### Survey of outward shift of the neighbours and density of states near the Fermi level across point defects in crystals that contain palladium

Listed below are 11 point defects in crystals that contain palladium together with their outward shift of the neighbours and density of states near the Fermi level, each obtained from a PBE calculation in Quantum ESPRESSO.

| crystal | crystal structure | defect | mean outward shift of neighbours (Å) | DOS within 0.4 eV of the Fermi level (states/eV per atom) |
|---|---|---|---|---|
| PdBi | NiAs type | Pd vacancy, cell of 31 atoms | -0.049 | 0.5 |
| PdPt3Si2 | C222 | Pt vacancy (site 2 of 3), cell of 23 atoms | -0.077 | 0.3 |
| PdSe2 | Pa-3 | Se vacancy, cell of 23 atoms | 0.014 | 0.6 |
| Pd6Si2Ge | P3 | Si vacancy (site 2 of 2), cell of 26 atoms | -0.044 | 0.4 |
| Li4Ga2PdPt | R3m | Ga vacancy (8-fold site), cell of 31 atoms | -0.179 | 0.4 |
| MnPd | P4/mmm | Mn vacancy, cell of 31 atoms | -0.019 | 0.5 |
| PdIrGe | P4/nmm | Pd-on-Ir antisite, cell of 24 atoms | -0.035 | 0.6 |
| SrPd2As2 | I4/mmm | Pd vacancy, cell of 24 atoms | -0.037 | 0.5 |
| Fe3Pd | Cu3Au type | Pd vacancy, cell of 31 atoms | -0.069 | 1.1 |
| NbPd2MoSi2 | Pmn2_1 | Si vacancy (next to 2 Mo, 3 Nb and 4 Pd), cell of 23 atoms | -0.066 | 0.6 |
| Li4In2CdPd | R3m | Cd-on-Li antisite (site 2 of 4), cell of 32 atoms | 0.026 | 0.3 |

Within this set, knowing the density of states near the Fermi level of a crystal says little about its outward shift of the neighbours. In terms of outward shift of the neighbours, the Cd-on-Li antisite in Li4In2CdPd (0.026 Å) and the Ga vacancy in Li4Ga2PdPt (-0.179 Å) mark the two ends of the range.